Below are shear modulus, lattice parameter a and elastic constant C44 for 7 crystals of space group F-43m that contain iridium. All numbers come from PET-MAD-S 1.6 calculations run in UPET 0.3.1.

```
crystal	shear modulus (GPa)	a (Å)	C44 (GPa)
ScTiIr4	93	7.299	109
CaHfZnIr	26	6.701	20
TiCu4Ir	88	6.687	82
MgZrTlIr	32	6.671	56
MgZrInIr	50	6.609	77
MgZrAlIr	59	6.450	86
TiAlIrW	52	6.197	91
```

At 7.299 Å, the lattice parameter a of ScTiIr4 is the largest in the set, while TiAlIrW sits at the bottom with 6.197 Å. The shear modulus and the lattice parameter a do not follow each other in any clear way here.